Here we look at 9 single layers that contain oxygen. For each one, the mean nearest-neighbour distance and band gap were computed with PBE, using SIESTA, and the results are collected in the table.

| crystal | mean nearest-neighbour distance (Å) | band gap (eV) |
|---|---|---|
| GeSnO4 | 2.01 | 2.5 |
| TiVO4 | 1.96 | 0.0 |
| MgSnO2 | 2.09 | 2.8 |
| Ge2Sn2Se7O | 2.48 | 0.0 |
| ZnO | 2.02 | 1.1 |
| MgSn2O3 | 2.15 | 2.2 |
| Ni3SnO4 | 1.93 | 0.0 |
| CdSnO2 | 2.24 | 1.9 |
| MgO | 2.01 | 3.2 |

Splitting the table helps here. Crystals that contain magnesium, 3 in all, average 2.7 eV in band gap, and the rest average 0.9 eV. Plotting mean nearest-neighbour distance against band gap for these crystals would give no clear trend.